This entry holds the minimum direct gap, bulk modulus, shear modulus and Poisson's ratio of 6 crystals of space group R-3m, as calculated with r2SCAN+D3(BJ) in VASP.

| crystal | minimum direct gap (eV) | bulk modulus (GPa) | shear modulus (GPa) | Poisson's ratio |
|---|---|---|---|---|
| Sb2Se3 | 0.148 | 35.3 | 22.0 | 0.24 |
| Bi2Te2S | 0.583 | 30.8 | 19.0 | 0.24 |
| SnSe2 | 0.820 | 30.9 | 18.4 | 0.25 |
| La2GeCl2 | 0.709 | 27.2 | 15.3 | 0.26 |
| La2GeBr2 | 0.703 | 24.7 | 14.9 | 0.25 |
| La2GeI2 | 0.627 | 23.6 | 14.2 | 0.25 |

On the whole, the minimum direct gap rises with the Poisson's ratio: where the Poisson's ratio is higher, the minimum direct gap is mostly larger too. The tendency does not hold for La2GeCl2 and SnSe2. Although La2GeCl2 has the higher Poisson's ratio, 0.26 compared with 0.25, its minimum direct gap of 0.709 eV is smaller than the 0.820 eV of SnSe2. Down the group the minimum direct gap decreases step by step: La2GeCl2 0.709 eV, La2GeBr2 0.703 eV, La2GeI2 0.627 eV. Of all entries, SnSe2 shows the largest minimum direct gap (0.820 eV) and Sb2Se3 the smallest (0.148 eV).